**Density of states near the Fermi level, distance to the site's neighbours and change in volume per atom of tantalum-doped crystals from calculation**

The density of states near the Fermi level, distance to the site's neighbours and change in volume per atom in this table belong to 13 tantalum-doped crystals and result from calculations with r2SCAN in VASP 6.6.1.

| crystal | crystal structure | defect | DOS within 0.4 eV of the Fermi level (states/eV per atom) | mean distance to neighbours (Å) | change in volume (%) |
|---|---|---|---|---|---|
| V3Cr | Fm-3m | Ta-doped, cell of 32 atoms | 1.33 | 2.62 | 1.302 |
| Nb3Al | Pm-3n | Ta-doped, cell of 32 atoms | 1.17 | 3.00 | 0.060 |
| Nb3Si | Pm-3n | Ta-doped, cell of 32 atoms | 1.01 | 2.96 | 0.016 |
| ZrHfC | Pmn2_1 | Ta-doped, cell of 24 atoms | 0.54 | 2.20 | −1.015 |
| Zr5Si3 | P6_3/mcm | Ta-doped, cell of 32 atoms | 0.48 | 2.77 | −0.981 |
| Nb2Cr2CN | P4mm | Ta-doped, cell of 24 atoms | 0.42 | 2.18 | −0.071 |
| ZrHfN | Pmn2_1 | Ta-doped, cell of 24 atoms | 0.39 | 2.20 | −1.356 |
| NbSiC2 | P6_3mc | Ta-doped, cell of 32 atoms | 0.38 | 2.07 | 0.006 |
| NbSi2 | P6_422 | Ta-doped, cell of 27 atoms | 0.30 | 2.71 | −0.083 |
| Zr5Ga2C3 | R-3m | Ta-doped, cell of 30 atoms | 0.29 | 2.32 | −1.341 |
| ZrAl3 | I4/mmm | Ta-doped, cell of 32 atoms | 0.26 | 2.86 | −1.300 |
| RuWO5 | Pmma | Ta-doped, cell of 28 atoms | 0.18 | 1.95 | 0.667 |
| Re3MoO12 | Pmmm | Ta-doped, cell of 32 atoms | 0.16 | 1.96 | 1.702 |

The distance to the site's neighbours and the change in volume per atom show no clear relation in this table. The distance to the site's neighbours is 2.18 Å for Ta-doped Nb2Cr2CN and 2.20 Å for Ta-doped ZrHfN, almost equal. The change in volume per atom, however, is −0.071 % for Ta-doped Nb2Cr2CN and −1.356 % for Ta-doped ZrHfN. If you average the change in volume per atom over the 5 crystals that contain zirconium, you get −1.199 %. For the remaining crystals you get 0.450 %.